Films with (010) faces and their calculated surface energy and mean nearest-neighbour distance

Calculations with UPET 0.3.1 at the PET-OMAD-S+D3(BJ) level yielded the surface energy and mean nearest-neighbour distance reported below for 11 films with (010) faces.

```
crystal         crystal structure    film  surface energy (J/m²)  mean nearest-neighbour distance (Å)
AlBN2(010)                 Pmc2_1   5.0 Å                   3.12                                 1.64
HfSiO4(010)                  Cmmm   9.7 Å                   1.96                                 1.84
ZnGeN2(010)                P2_1/c  15.9 Å                   1.74                                 1.86
Al2GaInN4(010)                 Cm   8.1 Å                   2.23                                 1.89
YNbO4(010)                   C2/c   5.5 Å                   1.64                                 1.90
Ta3N5(010)                   Cmcm  10.2 Å                   2.17                                 1.95
ScAlIn2N4(010)                 Cm   8.5 Å                   1.93                                 1.96
ZnCdF4(010)                  Cmmm  14.0 Å                   0.58                                 2.06
AlAgSeS(010)                   Cc  12.2 Å                   0.68                                 2.33
ZnCdSe2(010)                   Cm  10.3 Å                   0.55                                 2.45
Sb4Te3Se3(010)               C2/m   4.1 Å                   0.51                                 2.63
```

- The surface energy tends to decrease as the mean nearest-neighbour distance increases, so that crystals whose mean nearest-neighbour distance is larger mostly show a lower surface energy.
- Not all pairs follow the trend. For Ta3N5(010), the mean nearest-neighbour distance is larger than for ZnGeN2(010) (1.95 Å against 1.86 Å), while the surface energy of Ta3N5(010) (2.17 J/m²) is higher than that of ZnGeN2(010) (1.74 J/m²).
- Averaged over the 3 crystals that contain selenium, the surface energy is 0.58 J/m², compared with 1.92 J/m² for the others.
- Among the crystals in the table, AlBN2(010) has the highest surface energy (3.12 J/m²), whereas Sb4Te3Se3(010) has the lowest (0.51 J/m²).